# Computed lattice parameter c, formation energy, mean nearest-neighbour distance and Fermi velocity in crystals of space group R3m that contain phosphorus

For 7 crystals of space group R3m that contain phosphorus, the lattice parameter c, formation energy, mean nearest-neighbour distance and Fermi velocity were calculated with PBE, using the unnamed code. The values are collected below.

| crystal | c (Å) | formation energy (eV/atom) | mean nearest-neighbour distance (Å) | mean Fermi velocity (×10⁵ m/s) |
|---|---|---|---|---|
| CdRuSbP | 21.95 | 0.078 | 2.3969 | 6.302 |
| ZnRuBiP | 20.57 | 0.067 | 2.5299 | 5.802 |
| HgRuBiP | 23.63 | 0.083 | 2.6418 | 4.791 |
| MgRuBiP | 22.84 | -0.055 | 2.5631 | 4.767 |
| AlGaPN | 17.98 | -0.230 | 2.0012 | 4.753 |
| CdRuAsP | 20.58 | 0.064 | 2.3565 | 4.142 |
| LaErAsP | 20.51 | -1.507 | 2.9250 | 1.220 |

The Fermi velocity is highest for CdRuSbP (6.302 ×10⁵ m/s) and lowest for LaErAsP (1.220 ×10⁵ m/s). The formation energy and the Fermi velocity tend to go together. A higher formation energy usually comes with a higher Fermi velocity. One case against the tendency: HgRuBiP has a formation energy of 0.083 eV/atom and CdRuSbP one of 0.078 eV/atom, but the Fermi velocity of HgRuBiP (4.791 ×10⁵ m/s) is lower than that of CdRuSbP (6.302 ×10⁵ m/s).